This table covers 20 crystals of space group I4mm. It gives their Young's modulus, density and elastic constant C12, calculated with PET-OMat-S. The program was UPET.

| crystal | Young's modulus (GPa) | density (g/cm³) | C12 (GPa) |
|---|---|---|---|
| Hf4Ti3C3N4 | 408.41 | 9.993 | 152 |
| NbWMoSi6 | 350.90 | 7.129 | 140 |
| Ni6SiTe2 | 116.00 | 8.156 | 63 |
| Fe2Co2Pd3 | 163.96 | 9.837 | 87 |
| Al6CoCuMo | 88.90 | 4.226 | 97 |
| CoIrRuSi6 | 107.03 | 6.587 | 113 |
| TiNb2CN2 | 385.34 | 7.016 | 231 |
| HfTiCu2Ge2 | 176.20 | 8.895 | 111 |
| W3MoSi4Ge4 | 330.52 | 10.014 | 52 |
| CaGaNi2Si | 79.88 | 5.233 | 37 |
| BaNi2AsP | 75.66 | 6.153 | 23 |
| TiTaVC3 | 453.19 | 8.541 | 190 |
| Ti2V2Si4As3P | 234.42 | 5.239 | 43 |
| CoNi2Pd2 | 196.95 | 10.155 | 89 |
| Ti7C3N4 | 424.29 | 5.139 | 161 |
| AlWMo | 210.79 | 10.814 | 156 |
| CoNiCu | 201.82 | 9.000 | 79 |
| Cu2AuPdSn2 | 65.94 | 10.294 | 78 |
| SrCo2SeC | 148.48 | 6.352 | 28 |
| HfW2Si3Ge3 | 270.82 | 10.221 | 136 |

TiNb2CN2 has the highest elastic constant C12 in the table, 231 GPa. BaNi2AsP has the lowest elastic constant C12, 23 GPa. In most cases a higher elastic constant C12 goes with a higher Young's modulus. This is a tendency, not a law. Not every pair fits. For CoIrRuSi6 the elastic constant C12 is 113 GPa and the Young's modulus is 107.03 GPa. For W3MoSi4Ge4 they are 52 GPa and 330.52 GPa. The Young's modulus of CoIrRuSi6 is lower, although its elastic constant C12 is higher. Al6CoCuMo and Ti2V2Si4As3P form a further exception. With 97 GPa, Al6CoCuMo has a higher elastic constant C12 than Ti2V2Si4As3P with 43 GPa. But the Young's modulus of Al6CoCuMo is lower: 88.90 GPa for Al6CoCuMo, 234.42 GPa for Ti2V2Si4As3P. Of the crystals listed, 3 contain nitrogen. Mean elastic constant C12: 181 GPa. Mean for the remainder: 90 GPa.